**How crystals of the Cu3Au type that contain gold compare in formation energy, density and lattice parameter a**

Calculations with PET-OMat-S in UPET 0.3.1 supply the formation energy, density and lattice parameter a of 16 crystals of the Cu3Au type that contain gold, which the following table sets side by side. We take the mean atomic mass straight from each formula rather than from the calculations.

\begin{tabular}{lrrrr}
\hline
crystal & formation energy (eV/atom) & density (g/cm³) & a (Å) & mean atomic mass (u) \\
\hline
Fe3Au & 0.13 & 11.3 & 3.770 & 91 \\
Cu3Au & -0.05 & 12.0 & 3.769 & 97 \\
Ag3Au & -0.06 & 12.1 & 4.146 & 130 \\
Co3Au & 0.15 & 12.3 & 3.700 & 93 \\
Ni3Au & 0.08 & 12.3 & 3.689 & 93 \\
YAu3 & -0.58 & 13.6 & 4.359 & 170 \\
MgAu3 & -0.41 & 14.4 & 4.143 & 154 \\
VAu3 & 0.08 & 15.2 & 4.124 & 160 \\
GaAu3 & -0.07 & 15.5 & 4.140 & 165 \\
CdAu3 & -0.14 & 15.8 & 4.200 & 176 \\
ZnAu3 & -0.15 & 15.9 & 4.096 & 164 \\
AgAu3 & -0.06 & 16.2 & 4.151 & 175 \\
CoAu3 & 0.21 & 16.3 & 4.045 & 162 \\
CuAu3 & -0.03 & 16.5 & 4.039 & 164 \\
NiAu3 & 0.07 & 16.7 & 4.013 & 162 \\
Au3Pd & -0.10 & 16.8 & 4.098 & 174 \\
\hline
\end{tabular}

The highest formation energy belongs to CoAu3 (0.21 eV/atom) and the lowest to YAu3 (−0.58 eV/atom). Crystals with a larger lattice parameter a mostly have a lower formation energy. The trend does not hold for Ag3Au and ZnAu3. The lattice parameter a of Ag3Au (4.146 Å) exceeds that of ZnAu3 (4.096 Å), while the formation energy of Ag3Au (−0.06 eV/atom) is higher than the −0.15 eV/atom of ZnAu3. With a lattice parameter a of 4.146 Å against 4.143 Å, Ag3Au and MgAu3 look alike, yet their formation energies differ clearly: −0.06 eV/atom for Ag3Au, −0.41 eV/atom for MgAu3.